For 14 crystals that contain silver, the table gives mean nearest-neighbour distance, density and formation energy as calculated with PBEsol in VASP.

```
crystal      structure  mean nearest-neighbour distance (Å)  density (g/cm³)  formation energy (eV/atom)
AgAuO2           P-3m1                               2.2906             10.5                       0.186
AlInAg2Se4          Pm                               2.4626              5.4                      -0.393
AlInAg2Se4         I-4                               2.4830              5.4                      -0.471
BaAg2GeSe4       I-42m                               2.5615              6.0                      -0.693
NaAgBrCl          P3m1                               2.6287              3.5                      -0.991
NiAg         NiAs type                               2.6662             10.2                       0.277
CuAgSn2           Pnnm                               2.6746              8.3                      -0.011
Mn2AgTe4        spinel                               2.6802              6.8                      -0.112
GaCd2AgTe4       I-42m                               2.6955              5.9                      -0.297
Ba2Ag2TeC        P-6m2                               2.7878              6.6                       0.013
Zr4Ti4CuAg3       I4mm                               2.7961              7.2                      -0.066
YScAg6            R-3m                               2.8335              8.7                      -0.211
AgBiTe2            R3m                               2.8416              6.6                       0.040
Eu2AgGe        Heusler                               3.1701              8.2                      -0.539
```

In most cases, the formation energy is higher where the density is higher. YScAg6 runs against this: its density is higher than that of AgBiTe2 (8.7 g/cm³ against 6.6 g/cm³), yet its formation energy, -0.211 eV/atom, is lower than the 0.040 eV/atom of AgBiTe2. Likewise, Eu2AgGe has a higher density than Ba2Ag2TeC (8.2 g/cm³ vs. 6.6 g/cm³), and still the formation energy of Eu2AgGe, -0.539 eV/atom, is lower than that of Ba2Ag2TeC, 0.013 eV/atom. Taking the 3 crystals that contain selenium as one group, their mean density is 5.6 g/cm³, against 7.5 g/cm³ for the rest. With 10.5 g/cm³, AgAuO2 has the highest density in the table, while NaAgBrCl has the lowest, 3.5 g/cm³. CuAgSn2 and Eu2AgGe have nearly the same density, 8.3 g/cm³ and 8.2 g/cm³, yet clearly different values of formation energy: -0.011 eV/atom and -0.539 eV/atom.